Below are the density and volume per atom of 11 crystals that contain aluminium. The values come from PBEsol calculations done in VASP 6.6.1, not from measurement. The mean atomic mass is not a result of the calculations. It follows directly from the formula.

```
crystal             density (g/cm³)  mean atomic mass (u)  volume per atom (Å³)
Na3Al3Ga2N6 (P-6)               3.6                  26.7                12.177
Mg2AlIn (P2/m)                  3.7                  47.6                21.108
Ti3AlO6 (R3)                    4.5                  26.7                 9.827
AlIn4Sb3P2 (Imm2)               5.1                  91.3                29.526
Al2GaIn3Sb6 (Cm)                5.2                  99.9                31.779
AlIn3Sb4 (P3m1)                 5.4                 107.3                33.248
Mg2Mn3AlTe8 (R-3m)              5.4                  90.1                27.618
KHf2AlO6 (P4/mmm)               6.6                  51.9                13.044
AlGa4InN6 (Cmmm)                7.1                  42.1                 9.851
Al7Cu2Ru5 (P4/mmm)              7.4                  58.7                13.111
Nb3Al2Mo3 (R32)                 8.1                  77.6                15.899
```

The mean atomic mass and the volume per atom broadly follow each other in this table: where one is higher, the other is mostly larger. Against the tendency, the volume per atom of Al7Cu2Ru5 is smaller than that of Mg2AlIn (13.111 Å³ against 21.108 Å³), even though Al7Cu2Ru5 has the higher mean atomic mass (58.7 u against 47.6 u). The mean volume per atom is 31.518 Å³ among the 3 crystals that contain antimony and 15.329 Å³ among all others.